This table holds calculated densities of states near the Fermi level for 9 crystals of two elements. The method is optPBE-vdW, and the program is VASP. The geometries come from an earlier relaxation with r2SCAN, not from the method used for the values. The mean atomic mass is read off the formula. It is not an output of the calculations.

| crystal | structure | DOS within 0.2 eV of the Fermi level (states/eV per atom) | mean atomic mass (u) |
|---|---|---|---|
| Ta2Ni3 | P4/nmm | 0.5 | 107.60 |
| Nb5W2 | I4/mmm | 1.0 | 118.89 |
| BaAu5 | P6/mmm | 0.4 | 187.03 |
| GeSn | Pmma | 0.1 | 95.67 |
| Cr2N | P-31m | 1.0 | 39.33 |
| Al3Cu4 | I4/mmm | 0.2 | 47.88 |
| Nb4N3 | I4/mmm | 0.4 | 59.09 |
| NiSi2 | fluorite | 0.3 | 38.29 |
| Mo2C | P-31m | 0.7 | 67.97 |

In this table the density of states near the Fermi level and the mean atomic mass show no clear relation.